**Maximum shift of a host atom and outward shift of the neighbours across point defects in crystals that contain silicon**

Below you'll find 17 point defects in crystals that contain silicon with their maximum shift of a host atom and outward shift of the neighbours. These are calculated values. The method was Tersoff, run in LAMMPS.

\begin{tabular}{lrrrr}
\hline
crystal & crystal structure & defect & max. shift of a host atom (Å) & mean outward shift of neighbours (Å) \\
\hline
SiGe3 & P3m1 & Si vacancy (site 1 of 3), cell of 35 atoms & 0.180 & 0.18 \\
SiGe & P3m1 & Ge vacancy (next to 4 Ge), cell of 23 atoms & 0.133 & 0.07 \\
Si9Ge & Cm & Ge-on-Si antisite (site 7 of 9), cell of 30 atoms & 0.036 & 0.03 \\
SiO2 & C2 & O vacancy (site 5 of 5), cell of 35 atoms & 0.329 & -0.31 \\
Si2Ge & P3m1 & Si vacancy (site 4 of 8), cell of 47 atoms & 0.247 & 0.14 \\
Si5Ge7 & Cm & Ge vacancy (site 7 of 7), cell of 35 atoms & 0.221 & 0.18 \\
SiC & Imm2 & Si vacancy (site 3 of 3), cell of 29 atoms & 0.238 & 0.22 \\
Si3Ge & Cm & Si vacancy (site 2 of 9), cell of 23 atoms & 0.167 & 0.14 \\
Si11Ge & P3m1 & Si vacancy (site 1 of 11), cell of 47 atoms & 0.734 & 0.62 \\
SiGe15 & Pm & Ge vacancy (site 1 of 15), cell of 31 atoms & 0.123 & 0.09 \\
SiGe5 & P-3m1 & Si vacancy, cell of 35 atoms & 0.189 & 0.17 \\
Si7C & Amm2 & Si-on-C antisite, cell of 32 atoms & 0.380 & 0.34 \\
Si7Ge & R3 & Si-on-Ge antisite, cell of 32 atoms & 0.048 & -0.04 \\
Si11Ge5 & Pm & Ge vacancy (site 4 of 5), cell of 31 atoms & 0.230 & 0.15 \\
Si11Ge3 & Cm & Si vacancy (site 9 of 11), cell of 55 atoms & 0.257 & 0.19 \\
Si5Ge3 & Pmm2 & Si-on-Ge antisite (site 2 of 3), cell of 32 atoms & 0.033 & -0.03 \\
SiGe7 & R3m & Ge vacancy (site 2 of 7), cell of 31 atoms & 0.109 & 0.09 \\
\hline
\end{tabular}

Crystals with a larger maximum shift of a host atom mostly have a larger outward shift of the neighbours as well. It is a tendency, not a strict rule. The O vacancy in SiO2 is one case that doesn't fit. Its maximum shift of a host atom of 0.329 Å is larger than the 0.167 Å of the Si vacancy in Si3Ge. Its outward shift of the neighbours of −0.31 Å is smaller than the 0.14 Å of the Si vacancy in Si3Ge.

The Si vacancy in Si2Ge and the Si vacancy in SiGe3 form a further exception. The Si vacancy in Si2Ge has 0.247 Å for its maximum shift of a host atom and the Si vacancy in SiGe3 has 0.180 Å, so the maximum shift of a host atom of the Si vacancy in Si2Ge is larger. Even so, the Si vacancy in Si2Ge has an outward shift of the neighbours of 0.14 Å, which is smaller than the 0.18 Å of the Si vacancy in SiGe3. The maximum shift of a host atom ranges from 0.033 Å for the Si-on-Ge antisite in Si5Ge3 to 0.734 Å for the Si vacancy in Si11Ge.